**Films that contain nickel: calculated surface energy and mean nearest-neighbour distance**

We calculated the surface energy and mean nearest-neighbour distance of 11 films that contain nickel with PBEsol, using VASP 6.6.1, and the results are collected in the table.

| crystal | crystal structure | film | surface energy (J/m²) | mean nearest-neighbour distance (Å) |
|---|---|---|---|---|
| InNi(110) | CsCl type | 13.2 Å | 1.1 | 2.65 |
| NiCuTeSe(11-20) | R3m | 3.7 Å | 0.4 | 2.34 |
| NiSi2(111) | fluorite | 18.7 Å | 1.2 | 2.32 |
| FeNi(11-20) | R-3m | 6.2 Å | 2.6 | 2.40 |
| NbInNi2(110) | P4/mmm | 4.4 Å | 1.4 | 2.46 |
| NiMo(101) | P4/mmm | 6.4 Å | 2.6 | 2.56 |
| FeCoNi(100) | I4mm | 3.7 Å | 2.7 | 2.32 |
| VNi2(010) | Immm | 5.3 Å | 3.3 | 2.46 |
| GaNi3(111) | Cu3Au type | 8.1 Å | 1.9 | 2.45 |
| NiRuSi2(110) | P4/mmm | 6.2 Å | 1.3 | 2.42 |
| MgGaNi2(110) | Heusler | 8.3 Å | 1.3 | 2.49 |

By mean nearest-neighbour distance alone, VNi2(010) (2.46 Å) and GaNi3(111) (2.45 Å) are hard to tell apart. Their surface energies, 3.3 J/m² and 1.9 J/m², are clearly different. Knowing the mean nearest-neighbour distance of a crystal in this table tells us little about its surface energy.